Point defects in crystals that contain hafnium: maximum atomic spin moment and outward shift of the neighbours

Below are 7 point defects in crystals that contain hafnium with their maximum atomic spin moment and outward shift of the neighbours, all calculated with PBE using Quantum ESPRESSO 7.5.

\begin{tabular}{lrrrr}
\hline
crystal & crystal structure & defect & max. spin moment of an atom (μB) & mean outward shift of neighbours (Å) \\
\hline
HfSiGe2O8 & P2 & Ge vacancy (site 1 of 2), cell of 23 atoms & 0.49 & 0.21 \\
Hf2TiVO8 & P2/m & O vacancy (next to 1 Hf and 2 V), cell of 23 atoms & 1.22 & 0.26 \\
Na3HfF8 & Cmcm & F vacancy (next to 2 F and 4 Na), cell of 23 atoms & 0.47 & 0.08 \\
Hf3TiO8 & C222 & Hf vacancy (site 2 of 2), cell of 35 atoms & 0.63 & 0.24 \\
HfO2 & I4\_1/amd & Hf vacancy, cell of 29 atoms & 0.56 & 0.21 \\
ZrHfO4 & P-4m2 & Hf vacancy, cell of 23 atoms & 0.64 & 0.11 \\
HfTiS4 & – & Ti vacancy, sheet, cell of 35 atoms & 0.27 & 0.09 \\
\hline
\end{tabular}

Crystals with a larger maximum atomic spin moment mostly have a larger outward shift of the neighbours. An exception: the Hf vacancy in ZrHfO4 has a larger maximum atomic spin moment than the Ge vacancy in HfSiGe2O8 (0.64 μB against 0.49 μB), and still its outward shift of the neighbours of 0.11 Å is smaller than that of the Ge vacancy in HfSiGe2O8, 0.21 Å. The largest maximum atomic spin moment belongs to the O vacancy in Hf2TiVO8, at 1.22 μB, and the smallest maximum atomic spin moment to the Ti vacancy in HfTiS4, at 0.27 μB. The maximum atomic spin moment of the Hf vacancy in Hf3TiO8, 0.63 μB, is close to that of the Hf vacancy in ZrHfO4, 0.64 μB. The outward shift of the neighbours is not: 0.24 Å for the Hf vacancy in Hf3TiO8, 0.11 Å for the Hf vacancy in ZrHfO4.